Minimum direct gap and ionisation energy for films that contain oxygen

Calculations with PBE in CP2K 2026.2 provided the minimum direct gap and ionisation energy for the 14 films that contain oxygen in the following table. The crystal structures were relaxed with PBEsol before these calculations.

| crystal | crystal structure | film | minimum direct gap (eV) | ionisation energy (eV) |
|---|---|---|---|---|
| LiAlO2(11-20) | R-3m | 7.0 Å | 3.28 | 5.7 |
| AlGaIn2O6(11-20) | R-3 | 5.3 Å | 1.57 | 6.4 |
| GaAgO2(11-20) | P3m1 | 7.8 Å | 0.97 | 6.1 |
| Al2O3(100) | C2/m | 11.5 Å | 4.56 | 7.1 |
| La2O3(11-20) | P-3m1 | 9.8 Å | 2.74 | 3.7 |
| In2O3(0001) | R-3c | 12.1 Å | 1.31 | 6.4 |
| Sc2Si2O7(110) | C2/m | 15.2 Å | 4.14 | 7.3 |
| MgTiO3(0001) | R-3 | 13.9 Å | 3.60 | 5.9 |
| Zr5Ti5S2O18(100) | – | 10 Å, S at the surface | 2.34 | 7.3 |
| MgScGaO4(11-20) | R3m | 6.6 Å | 3.25 | 6.0 |
| ScAlO3(11-20) | R3c | 10.1 Å | 3.89 | 6.8 |
| HfSnO4(010) | P2_1/m | 3.4 Å | 2.94 | 7.9 |
| SrCa3O4(11-20) | R-3m | 6.9 Å | 2.32 | 3.5 |
| MgTa2O6(001) | P4_2/mnm | 18.4 Å | 2.79 | 7.5 |

In this set of crystals, the ionisation energy does not follow the minimum direct gap in any clear way. The minimum direct gap ranges from 0.97 eV for GaAgO2(11-20) to 4.56 eV for Al2O3(100).